## Defect formation energy and outward shift of the neighbours of point defects in crystals that contain cadmium

The values in the following table are the defect formation energy and outward shift of the neighbours of 16 point defects in crystals that contain cadmium. I obtained them from PBEsol calculations carried out in VASP.

```
crystal      crystal structure                                                                              defect  defect formation energy (eV)  mean outward shift of neighbours (Å)
Mg2ZnCdS4                  R3m                                 S vacancy (next to 3 Mg and 1 Zn), cell of 31 atoms                          3.90                                  −0.2
Cd4Se3S                   P3m1                                                         S vacancy, cell of 31 atoms                          2.69                                  −0.2
MgZnCd2O4                   Pm                                 O vacancy (next to 3 Cd and 1 Mg), cell of 31 atoms                          2.82                                  −0.2
GaIn3Cd2O8                R-3m                                                 Ga-on-In antisite, cell of 28 atoms                         −0.58                                  −0.1
CdTe                     I-4m2              Te vacancy, +0.75% biaxial strain in the (001) plane, cell of 31 atoms                          2.53                                  −0.1
Zn2CdHg3Te6               P3m1                                          Zn vacancy (site 2 of 2), cell of 35 atoms                          2.00                                  −0.1
CdSnAs2                  I-42d                                                 As-on-Sn antisite, cell of 32 atoms                          1.10                                  −0.1
CdAuSn2                  P-3m1                                                 Au-on-Cd antisite, cell of 36 atoms                         −0.24                                  −0.1
Cd5Sn                      R32                                Cd vacancy (next to 9 Cd and 3 Sn), cell of 23 atoms                          0.13                                  −0.1
Zn2CdHgS4                 P3m1                                          S vacancy (next to 4 Zn), cell of 31 atoms                          3.63                                  −0.1
Cd3Hg3TeSe5               P3m1                                          Se vacancy (site 5 of 5), cell of 35 atoms                          1.58                                   0.0
Cd2AsBr                   P3m1                                   As-on-Cd antisite (4-fold site), cell of 36 atoms                          0.74                                   0.0
Zn2CdO3                 P6_3mc                                                        Cd vacancy, cell of 35 atoms                          4.54                                   0.0
Li2CdSiO4                 C2/m  O vacancy (5-fold site), −2.4% biaxial strain in the (001) plane, cell of 23 atoms                          5.28                                   0.1
Mg3CdF8                   P2/m                                          Mg vacancy (site 2 of 2), cell of 23 atoms                         12.94                                   0.2
Cd2PI                     P3m1                                          Cd vacancy (4-fold site), cell of 35 atoms                          0.91                                   0.3
```

I find the highest defect formation energy for the Mg vacancy in Mg3CdF8 and the lowest for the Ga-on-In antisite in GaIn3Cd2O8, at 12.94 eV and −0.58 eV respectively. Knowing the defect formation energy of a crystal in this table tells little about its outward shift of the neighbours. Taking only the 3 crystals that contain magnesium, I get a mean defect formation energy of 6.55 eV. For the rest the mean is 1.87 eV.